Calculations with TPSS in VASP 6.6.1 provided the band gaps of 11 crystals of space group R-3m that contain copper, which are presented in the following table. The geometries were taken from an earlier relaxation with PBEsol. It should be added that the mean atomic mass follows from the formula alone and is not an outcome of the calculations.

| crystal | mean atomic mass (u) | band gap (eV) |
|---|---|---|
| AlCuO2 | 30.6 | 1.98 |
| NaCu3O2 | 40.9 | 1.33 |
| KCu3O2 | 43.6 | 1.37 |
| CrCuS2 | 44.9 | 0.82 |
| YCuO2 | 46.1 | 2.74 |
| InCuO2 | 52.6 | 0.42 |
| InCu3O2 | 56.2 | 0.00 |
| NiCu | 61.1 | 0.00 |
| CoCu | 61.2 | 0.00 |
| Cu3AuO2 | 69.9 | 0.00 |
| Cu2PI | 71.2 | 0.00 |

- Taking separately the 7 crystals that contain oxygen, one finds a mean band gap of 1.12 eV for them and of 0.20 eV for the rest.
- On the whole, a larger band gap is accompanied by a lower mean atomic mass.
- One departure from the trend concerns YCuO2 and NaCu3O2. With 2.74 eV against 1.33 eV, YCuO2 has the larger band gap, but its mean atomic mass (46.1 u) is higher than that of NaCu3O2 (40.9 u).